For 12 point defects in crystals that contain hafnium, the density of states near the Fermi level, maximum shift of a host atom and outward shift of the neighbours were calculated with r2SCAN using VASP, and the results are collected in the table below.

| crystal | crystal structure | defect | DOS within 0.4 eV of the Fermi level (states/eV per atom) | max. shift of a host atom (Å) | mean outward shift of neighbours (Å) |
|---|---|---|---|---|---|
| HfTiSi4 | F222 | Si vacancy (14-fold site), cell of 35 atoms | 0.4 | 0.3 | −0.033 |
| HfTaSi2 | P4/mmm | Si vacancy (next to 4 Hf and 2 Ta), cell of 31 atoms | 0.4 | 0.1 | 0.048 |
| Hf2Ti4C3N3 | Cm | Hf vacancy (next to 2 C and 4 N), cell of 35 atoms | 0.2 | 0.1 | 0.080 |
| ZrHfTiN3 | P3m1 | Hf vacancy, cell of 23 atoms | 0.3 | 0.1 | 0.107 |
| Hf4CN3 | Cmmm | Hf vacancy (next to 1 C and 5 N), cell of 31 atoms | 0.2 | 0.1 | 0.111 |
| ZrHf3C2N2 | I4/mmm | Hf vacancy (next to 2 C and 4 N), cell of 31 atoms | 0.2 | 0.1 | 0.114 |
| Hf3TiC2N2 | R3m | Hf vacancy (site 3 of 3), cell of 31 atoms | 0.2 | 0.1 | 0.095 |
| HfSi | Pnma | Hf vacancy, cell of 31 atoms | 0.3 | 0.1 | −0.070 |
| HfTaNbC3 | P3m1 | Hf vacancy, cell of 23 atoms | 0.3 | 0.1 | 0.070 |
| HfV2 | cubic Laves | V-on-Hf antisite, cell of 24 atoms | 2.0 | 0.1 | −0.076 |
| HfTa2C3 | P-3m1 | Hf vacancy, cell of 23 atoms | 0.2 | 0.1 | 0.066 |
| HfTiN2 | P4/mmm | N vacancy (next to 4 Hf and 2 Ti), cell of 31 atoms | 0.4 | 0.0 | 0.009 |

On the whole, the outward shift of the neighbours is smaller where the density of states near the Fermi level is higher. The Hf vacancy in ZrHfTiN3 and the Hf vacancy in HfTa2C3 go against this tendency. The density of states near the Fermi level is higher for the Hf vacancy in ZrHfTiN3 (0.3 states/eV per atom) than for the Hf vacancy in HfTa2C3 (0.2 states/eV per atom), whereas the outward shift of the neighbours of the Hf vacancy in ZrHfTiN3, 0.107 Å, is larger than that of the Hf vacancy in HfTa2C3, 0.066 Å.

The 6 crystals that contain carbon have a mean outward shift of the neighbours of 0.089 Å, compared with −0.003 Å for the others. The Hf vacancy in ZrHf3C2N2 has the largest outward shift of the neighbours in the table, at 0.114 Å, whereas the smallest outward shift of the neighbours belongs to the V-on-Hf antisite in HfV2, at −0.076 Å.